Maximum zone-centre phonon frequency without LO shift, shear modulus, minimum optical phonon frequency and density across crystals of space group Imm2 that contain tin

Using MACE-MPA-0 as implemented in MACE, we obtain the maximum zone-centre phonon frequency without LO shift, shear modulus, minimum optical phonon frequency and density of 13 crystals of space group Imm2 that contain tin, shown in the table.

| crystal | max. phonon at Γ, no LO shift (cm⁻¹) | shear modulus (GPa) | min. optical phonon at Γ (cm⁻¹) | density (g/cm³) |
|---|---|---|---|---|
| V2SiSnO8 | 778.0 | 101.3 | 98 | 5.06 |
| Hf3Sn3N8 | 718.2 | 72.5 | 42 | 8.92 |
| Mg3CdSn2O8 | 643.3 | 55.4 | 110 | 5.19 |
| CdCu3Sn2O8 | 623.2 | 32.6 | 40 | 6.23 |
| Sr6GeSnO2 | 294.6 | 31.9 | 19 | 4.67 |
| Si9Sn5 | 401.9 | 20.6 | 17 | 4.01 |
| SiGe5Sn4 | 308.1 | 20.0 | 33 | 5.24 |
| CuAuSn2 | 189.8 | 18.8 | 35 | 9.52 |
| GeSn8C | 363.7 | 15.6 | 17 | 5.84 |
| GeSnPb4C4 | 427.9 | 13.3 | 27 | 8.70 |
| BaSrSn | 107.0 | 13.1 | 31 | 4.41 |
| Ge3Sn4Pb3 | 180.3 | 8.9 | 14 | 6.50 |
| GeSn2Pb3 | 149.4 | 7.9 | 25 | 7.03 |

No consistent trend links the shear modulus to the density among the crystals listed. Close agreement in shear modulus, 13.3 GPa for GeSnPb4C4 and 13.1 GPa for BaSrSn, comes with a clear difference in density, 8.70 g/cm³ and 4.41 g/cm³. With 9.52 g/cm³, CuAuSn2 tops the table in density, and Si9Sn5 comes last with 4.01 g/cm³.